This table contains 8 point defects in crystals that contain hafnium. Their maximum shift of a host atom, defect formation energy and outward shift of the neighbours were computed in the unnamed plane-wave code with r2SCAN.

| crystal | crystal structure | defect | max. shift of a host atom (Å) | defect formation energy (eV) | mean outward shift of neighbours (Å) |
|---|---|---|---|---|---|
| Hf2SeS3 | – | S vacancy (site 1 of 3), sheet, cell of 35 atoms | 0.4 | 4.2 | 0.40 |
| Zr2HfTaS8 | – | S vacancy (site 2 of 4), sheet, cell of 23 atoms | 0.5 | 3.3 | 0.38 |
| CaMgHf2P4 | P4/mmm | Ca-on-Mg antisite, cell of 64 atoms | 0.1 | −1.2 | 0.09 |
| Hf3Ge2 | P4/mbm | Ge vacancy, cell of 29 atoms | 0.1 | 1.5 | −0.02 |
| HfTi3Si8 | C222 | Ti-on-Si antisite (next to 2 Hf, 9 Si and 3 Ti), cell of 36 atoms | 0.1 | 1.2 | 0.00 |
| HfPdBi | I4mm | Bi-on-Hf antisite, cell of 27 atoms | 0.3 | 1.1 | 0.29 |
| ZrHfTi2O8 | Pmm2 | O vacancy (site 5 of 8), cell of 23 atoms | 0.1 | 6.6 | 0.03 |
| ZrHfC2 | R-3m | Zr-on-Hf antisite, cell of 28 atoms | 0.0 | 0.2 | 0.01 |

A tendency is seen for the maximum shift of a host atom to rise with the outward shift of the neighbours: a larger outward shift of the neighbours mostly goes with a larger maximum shift of a host atom. One exception is given by the Zr-on-Hf antisite in ZrHfC2, whose outward shift of the neighbours (0.01 Å) is larger than that of the Ge vacancy in Hf3Ge2 (−0.02 Å) while its maximum shift of a host atom (0.0 Å) is smaller than that of the Ge vacancy in Hf3Ge2 (0.1 Å). The largest outward shift of the neighbours in the table is found for the S vacancy in Hf2SeS3 (0.40 Å), the smallest for the Ge vacancy in Hf3Ge2 (−0.02 Å).

The energies listed are those of neutral defects, with the atoms added or removed taken from or given to the pure elements.